**Calculated values of band gap and effective electron mass for sheets that contain germanium**

The table below lists 6 sheets that contain germanium together with their band gap and effective electron mass, all of which were calculated with PBE in CP2K 2026.2.

| crystal | band gap (eV) | electron mass (mₑ) |
|---|---|---|
| GeBi2Te3Se | 0.61 | 0.1 |
| GeSb2Te3Se | 0.62 | 0.1 |
| GaGe2SbS5 | 0.66 | 0.7 |
| InGe2SbS5 | 0.88 | 0.2 |
| ScGe2SbS5 | 0.92 | 2.5 |
| Ge5SnO6 | 2.70 | 0.8 |

Crystals with a larger effective electron mass tend to have a larger band gap as well, although this is a tendency rather than a strict rule. A counterexample is provided by GaGe2SbS5, whose effective electron mass of 0.7 mₑ is larger than the 0.2 mₑ of InGe2SbS5, while its band gap (0.66 eV) is nevertheless smaller than the 0.88 eV of InGe2SbS5.